A look at band gap, effective hole mass, density and mean nearest-neighbour distance across crystals of three elements

This table lists band gap, effective hole mass, density and mean nearest-neighbour distance for 6 crystals of three elements, all calculated with rev-vdW-DF2 in VASP 6.6.1.

| crystal | structure | band gap (eV) | hole mass (mₑ) | density (g/cm³) | mean nearest-neighbour distance (Å) |
|---|---|---|---|---|---|
| WBr2O2 | Pmma | 0.6 | 1.1 | 4.989 | 2.086 |
| W2TeSe3 | P-3m1 | 0.7 | 1.1 | 9.313 | 2.582 |
| InBi3S6 | R3m | 0.7 | 0.7 | 6.163 | 2.738 |
| CdSn3O4 | P3m1 | 0.8 | 0.5 | 5.979 | 2.195 |
| GeSn3S8 | P2/m | 0.8 | 0.9 | 4.273 | 2.532 |
| YTaO4 | P-4m2 | 2.3 | 1.4 | 8.067 | 2.106 |

The range of band gap runs from 0.6 eV for WBr2O2 up to 2.3 eV for YTaO4. Sorting by band gap doesn't put density in any recognisable order here.